For 11 crystals of space group Cc, the effective electron mass and density were computed at the r2SCAN level in VASP and are listed here.

| crystal | electron mass (mₑ) | density (g/cm³) |
|---|---|---|
| InCdAgSe3 | 0.060 | 5.576 |
| CdSnAsP | 0.034 | 5.202 |
| AlGaInSb3 | 0.046 | 5.141 |
| Ga2InAsP2 | 0.086 | 4.765 |
| SiGeSnO6 | 0.402 | 4.592 |
| SiGeSnSe6 | 0.393 | 4.468 |
| GaInS3 | 0.261 | 3.797 |
| SnSiO4 | 0.526 | 3.580 |
| HfSnO4 | 0.923 | 3.427 |
| SiGeSnS6 | 0.632 | 3.091 |
| Si5GeP8 | 0.438 | 2.646 |

Of the crystals in the table, HfSnO4 had the largest effective electron mass (0.923 mₑ) and CdSnAsP the smallest effective electron mass (0.034 mₑ). In most cases, the crystals with the higher density showed the smaller effective electron mass.

An exception to this was found in SiGeSnO6 compared with GaInS3: 4.592 g/cm³ against 3.797 g/cm³ for the density, which is higher for SiGeSnO6, but 0.402 mₑ against 0.261 mₑ for the effective electron mass, which is larger for SiGeSnO6. For the 3 crystals that contain oxygen, the mean effective electron mass came to 0.617 mₑ, compared with 0.244 mₑ for the others.